The substitution energy, distance to the site's neighbours and change in volume per atom in this table belong to 11 point defects in crystals that contain titanium and result from calculations with PET-OMat-S in UPET.

```
crystal    crystal structure                      defect  substitution energy (eV)  mean distance to neighbours (Å)  change in volume (%)
Ti2CN                   R-3m  Mn-doped, cell of 28 atoms                     2.887                           2.1121                  -1.1
TiTaW2Mo4               R-3m  Mn-doped, cell of 32 atoms                     0.969                           2.7088                  -0.7
Ti2GaC              P6_3/mmc   N-doped, cell of 32 atoms                    -1.885                           2.1037                  -0.6
TiPtGe          half-Heusler  Ir-doped, cell of 24 atoms                     0.317                           2.5611                   0.0
Hf2TiVSi4                 Pm  Mo-doped, cell of 32 atoms                     0.131                           2.6669                   0.1
Hf3TiN2                   Cc  Sn-doped, cell of 36 atoms                     2.891                           2.5288                   1.0
HfTiC2                  R-3m  Ag-doped, cell of 28 atoms                     6.527                           2.3173                   1.1
TiSiC2                  P3m1  Sc-doped, cell of 36 atoms                     1.000                           2.1696                   1.3
TiSi2                   Fddd  Mg-doped, cell of 36 atoms                     2.895                           2.7718                   1.3
Ti3AlC                 Pm-3m  La-doped, cell of 40 atoms                     3.235                           2.3476                   3.3
Ba2TiNbO6             P4/mmm  Sb-doped, cell of 40 atoms                     5.706                           2.2402                   4.4
```

The change in volume per atom ranges from -1.1 % for Mn-doped Ti2CN up to 4.4 % for Sb-doped Ba2TiNbO6. Sort the table by substitution energy, and the change in volume per atom mostly increases along with it. The tendency breaks for Mn-doped Ti2CN and Mo-doped Hf2TiVSi4. With 2.887 eV against 0.131 eV, the substitution energy of Mn-doped Ti2CN is higher, yet its change in volume per atom (-1.1 %) is smaller than that of Mo-doped Hf2TiVSi4 (0.1 %).

The defects here are neutral, and the pure elements serve as the reference for the exchanged atoms.